Here we look at 6 films with (101) faces. For each one, the table gives the electron affinity and mean nearest-neighbour distance, calculated with PBE using SIESTA 5.4.2.

\begin{tabular}{lrrrr}
\hline
crystal & crystal structure & film & electron affinity (eV) & mean nearest-neighbour distance (Å) \\
\hline
ZrO2(101) & P4\_2/nmc & 5.9 Å & 3.0 & 2.0758 \\
Sc2BiBrO4(101) & P4/mmm & 3.6 Å & 3.4 & 2.1120 \\
Bi2SO2(101) & I4/mmm & 3.7 Å & 3.4 & 2.3226 \\
BaZn2As2(101) & I4/mmm & 7.8 Å & 3.5 & 2.6874 \\
SrNi2As2(101) & I4/mmm & 3.9 Å & 4.4 & 2.4445 \\
Cu2GeO4(101) & I-42m & 4.1 Å & 6.8 & 1.8167 \\
\hline
\end{tabular}

The electron affinity runs from 3.0 eV for ZrO2(101) up to 6.8 eV for Cu2GeO4(101). The electron affinity does not follow the mean nearest-neighbour distance in any clear way for these crystals.